Elastic constant C11 and volume per atom of crystals that contain lead

This table covers elastic constant C11 and volume per atom for 9 crystals that contain lead. The numbers come from calculations. They were run in MACE with MACE-MPA-0.

```
crystal             C11 (GPa)  volume per atom (Å³)
HgPbTe2 (P-4m2)            37                 43.25
GePb9 (R3m)                37                 40.34
Zn3PbTe4 (Pm-3m)           76                 27.44
ZnPbS2 (P3m1)              61                 26.71
Li2MgPb (P6_3/mmc)         65                 22.72
Na2SnPbO4 (P-6m2)          78                 16.23
FeRuPb2O6 (Fm-3m)         241                 12.71
LaNbAlPbO6 (F-43m)        291                 12.44
Si7PbC8 (P3m1)            393                 11.55
```

HgPbTe2 has the largest volume per atom in the table, at 43.25 Å³. Si7PbC8 has the smallest, at 11.55 Å³. The elastic constant C11 tends to go against the volume per atom. Crystals whose volume per atom is larger mostly have an elastic constant C11 that is lower. Zn3PbTe4 and ZnPbS2 break this trend. Zn3PbTe4 has the larger volume per atom of the two, 27.44 Å³ against 26.71 Å³. Yet its elastic constant C11 is higher: 76 GPa against 61 GPa.